**Table of formation energy and volume per atom for crystals of space group Pm**

In this experiment 12 crystals of space group Pm were calculated with PET-MAD-S 1.6 in UPET, and their formation energy and volume per atom are set out below. The mean atomic mass is not a calculated result. It follows directly from the chemical formula.

```
crystal       mean atomic mass (u)  formation energy (eV/atom)  volume per atom (Å³)
CuSnBi2                        150                        0.19                 26.18
Y2GaBN4                         39                       -1.17                 12.15
PdPt3Si3Ge                     106                       -0.61                 15.36
In3B5As8                        62                        0.17                 19.73
Zn3BeCd4Te8                    105                       -0.54                 30.87
TaNbW2Si6Ge2                    80                       -0.27                 14.29
CsRb3Ba4I12                    123                       -2.12                 48.01
HfSi2N4                         42                       -1.25                 12.01
Al5InSb6                        82                       -0.25                 30.36
Ga4In2As5P                      76                       -0.41                 24.19
TaSiC2                          58                       -0.09                 12.19
Hf5GeN8                         77                       -1.45                 15.22
```

The largest volume per atom belongs to CsRb3Ba4I12 (48.01 Å³) and the smallest to HfSi2N4 (12.01 Å³). On the whole, the mean atomic mass is higher where the volume per atom is larger. An exception is In3B5As8: its volume per atom is larger than that of TaNbW2Si6Ge2 (19.73 Å³ against 14.29 Å³), yet its mean atomic mass is lower (62 u against 80 u). The same holds for Zn3BeCd4Te8 relative to CuSnBi2. Its volume per atom is larger (30.87 Å³ against 26.18 Å³), while its mean atomic mass is lower (105 u against 150 u). For the 4 crystals that contain silicon, the mean volume per atom comes to 13.46 Å³. The remaining crystals average 25.84 Å³.